## Computed mean nearest-neighbour distance and maximum zone-centre phonon frequency without LO shift for crystals of space group Amm2

Listed below are the mean nearest-neighbour distance and maximum zone-centre phonon frequency without LO shift of 19 crystals of space group Amm2, as calculated with PET-OMat-S in UPET 0.3.1. No calculation is needed for the mean atomic mass, which follows from the formula alone.

```json
[
  {"crystal": "VMnAl2B2", "mean atomic mass (u)": 30.24, "mean nearest-neighbour distance (Å)": 2.061, "max. phonon at Γ, no LO shift (cm⁻¹)": 891},
  {"crystal": "HfWO5", "mean atomic mass (u)": 63.19, "mean nearest-neighbour distance (Å)": 1.932, "max. phonon at Γ, no LO shift (cm⁻¹)": 865},
  {"crystal": "Y2GaRe4GeC2", "mean atomic mass (u)": 108.90, "mean nearest-neighbour distance (Å)": 2.227, "max. phonon at Γ, no LO shift (cm⁻¹)": 858},
  {"crystal": "Si3SnC4", "mean atomic mass (u)": 31.38, "mean nearest-neighbour distance (Å)": 1.927, "max. phonon at Γ, no LO shift (cm⁻¹)": 817},
  {"crystal": "Hf2NbGeO8", "mean atomic mass (u)": 54.21, "mean nearest-neighbour distance (Å)": 2.008, "max. phonon at Γ, no LO shift (cm⁻¹)": 725},
  {"crystal": "Ga4PN3", "mean atomic mass (u)": 43.99, "mean nearest-neighbour distance (Å)": 2.034, "max. phonon at Γ, no LO shift (cm⁻¹)": 572},
  {"crystal": "W3Mo2N5", "mean atomic mass (u)": 81.35, "mean nearest-neighbour distance (Å)": 2.188, "max. phonon at Γ, no LO shift (cm⁻¹)": 572},
  {"crystal": "Al3BSbAs2P", "mean atomic mass (u)": 49.29, "mean nearest-neighbour distance (Å)": 2.274, "max. phonon at Γ, no LO shift (cm⁻¹)": 545},
  {"crystal": "Al4As3P", "mean atomic mass (u)": 45.46, "mean nearest-neighbour distance (Å)": 2.437, "max. phonon at Γ, no LO shift (cm⁻¹)": 390},
  {"crystal": "V2SiGe3", "mean atomic mass (u)": 57.98, "mean nearest-neighbour distance (Å)": 2.631, "max. phonon at Γ, no LO shift (cm⁻¹)": 292},
  {"crystal": "Fe6CoPt", "mean atomic mass (u)": 73.64, "mean nearest-neighbour distance (Å)": 2.488, "max. phonon at Γ, no LO shift (cm⁻¹)": 287},
  {"crystal": "Mn2Fe2Ni3Pt", "mean atomic mass (u)": 74.09, "mean nearest-neighbour distance (Å)": 2.532, "max. phonon at Γ, no LO shift (cm⁻¹)": 283},
  {"crystal": "Ti3CoPd2Ge3", "mean atomic mass (u)": 70.36, "mean nearest-neighbour distance (Å)": 2.488, "max. phonon at Γ, no LO shift (cm⁻¹)": 277},
  {"crystal": "Ta2SiGe3", "mean atomic mass (u)": 101.31, "mean nearest-neighbour distance (Å)": 2.747, "max. phonon at Γ, no LO shift (cm⁻¹)": 277},
  {"crystal": "TaNb5As6", "mean atomic mass (u)": 91.25, "mean nearest-neighbour distance (Å)": 2.639, "max. phonon at Γ, no LO shift (cm⁻¹)": 268},
  {"crystal": "RhRu11", "mean atomic mass (u)": 101.22, "mean nearest-neighbour distance (Å)": 2.650, "max. phonon at Γ, no LO shift (cm⁻¹)": 259},
  {"crystal": "MgZnCd2Te4", "mean atomic mass (u)": 103.11, "mean nearest-neighbour distance (Å)": 2.763, "max. phonon at Γ, no LO shift (cm⁻¹)": 246},
  {"crystal": "Y3Hf3CoHg2", "mean atomic mass (u)": 140.26, "mean nearest-neighbour distance (Å)": 2.854, "max. phonon at Γ, no LO shift (cm⁻¹)": 210},
  {"crystal": "Au3Pd3Sn2", "mean atomic mass (u)": 143.45, "mean nearest-neighbour distance (Å)": 2.837, "max. phonon at Γ, no LO shift (cm⁻¹)": 157}
]
```

At the top end of the mean nearest-neighbour distance range stands Y3Hf3CoHg2 with 2.854 Å. The bottom end is Si3SnC4 with 1.927 Å. Across the table, a lower maximum zone-centre phonon frequency without LO shift is mostly found in crystals whose mean nearest-neighbour distance is larger.

Not every pair follows this. VMnAl2B2 has a larger mean nearest-neighbour distance than Si3SnC4, 2.061 Å against 1.927 Å, yet its maximum zone-centre phonon frequency without LO shift is higher: 891 cm⁻¹ against 817 cm⁻¹. With a mean nearest-neighbour distance of 2.227 Å against 2.034 Å for Ga4PN3, Y2GaRe4GeC2 has the larger mean nearest-neighbour distance of the two. Here too the tendency fails, since the maximum zone-centre phonon frequency without LO shift of Y2GaRe4GeC2 (858 cm⁻¹) is higher than that of Ga4PN3 (572 cm⁻¹). VMnAl2B2 and Ga4PN3 have nearly the same mean nearest-neighbour distance (2.061 Å and 2.034 Å) but clearly different maximum zone-centre phonon frequency without LO shift: 891 cm⁻¹ against 572 cm⁻¹. Not all of the crystals here are known to be makeable, and calculations like these cannot show it. Some exist only on paper.